**Electron affinity, ionisation energy and band gap for a set of films with (11-20) faces**

The table lists the electron affinity, ionisation energy and band gap of 9 films with (11-20) faces, calculated with optB88-vdW in CP2K. A separate method, r2SCAN, was used to relax the structures first.

```
crystal	crystal structure	film	electron affinity (eV)	ionisation energy (eV)	band gap (eV)
ZnHgSeS(11-20)	P3m1	4.1 Å	4.13	6.17	2.0
Al2GaAsP2(11-20)	P3m1	3.9 Å	3.84	5.99	2.1
Al3In2P5(11-20)	R3m	6.0 Å	4.97	5.68	0.7
InBP2(11-20)	R3m	3.6 Å	4.29	5.54	1.2
Al4PN3(11-20)	P3m1	6.5 Å	3.55	5.14	1.6
TaSiC2(11-20)	R3m	6.4 Å	4.32	4.55	0.2
Pb2TeS(11-20)	R-3m	10.9 Å	4.28	4.48	0.2
BaAgAs(11-20)	P6_3/mmc	4.5 Å	2.84	3.58	0.7
Cs2O(11-20)	R-3m	8.2 Å	1.71	2.40	0.7
```

Those that contain phosphorus, 4 in all, average 1.4 eV in band gap. The remaining crystals average 0.8 eV. As a tendency, the band gap is larger where the ionisation energy is higher. TaSiC2(11-20) and Cs2O(11-20) go against it. Although the ionisation energy of TaSiC2(11-20) (4.55 eV) is higher than that of Cs2O(11-20) (2.40 eV), its band gap (0.2 eV) is smaller than the 0.7 eV of Cs2O(11-20).